Table of outward shift of the neighbours and maximum shift of a host atom: point defects in crystals that contain cobalt

Each row below is one of 11 point defects in crystals that contain cobalt, with its outward shift of the neighbours and maximum shift of a host atom as calculated by UPET using PET-OMat-S.

```
crystal     crystal structure                                                       defect  mean outward shift of neighbours (Å)  max. shift of a host atom (Å)
Co2Cu2SbAs               P4mm                          Cu-on-Sb antisite, cell of 24 atoms                                -0.107                           0.23
CoP3                     Im-3                                 Co vacancy, cell of 31 atoms                                -0.011                           0.10
CeCoSi                 P4/nmm                          Co-on-Si antisite, cell of 24 atoms                                -0.027                           0.12
SrCo2P2                I4/mmm                                 Co vacancy, cell of 24 atoms                                -0.172                           0.18
FeCoF4                   Cmmm          F vacancy (next to 2 Co and 1 Fe), cell of 23 atoms                                -0.007                           0.07
InCo3SnS2                R-3m                           S-on-Sn antisite, cell of 28 atoms                                -0.030                           0.19
CoNi3Si4                   Pm            Si-on-Ni antisite (site 3 of 3), cell of 32 atoms                                 0.046                           0.25
LiCoO2                   R-3m                                 Li vacancy, cell of 27 atoms                                 0.051                           0.10
TiCoNi2Si2             Pmc2_1   Si vacancy (next to 1 Co, 4 Ni and 4 Ti), cell of 23 atoms                                -0.119                           0.38
VCoNiSi3                  R3m  Co-on-Si antisite (next to 3 Co and 1 Ni), cell of 24 atoms                                 0.037                           0.20
Co4Si3Ge                   R3                          Si-on-Ge antisite, cell of 32 atoms                                -0.029                           0.04
```

The largest outward shift of the neighbours in this set belongs to the Li vacancy in LiCoO2 (0.051 Å). The smallest belongs to the Co vacancy in SrCo2P2 (-0.172 Å). The maximum shift of a host atom does not follow the outward shift of the neighbours in any obvious pattern within this set.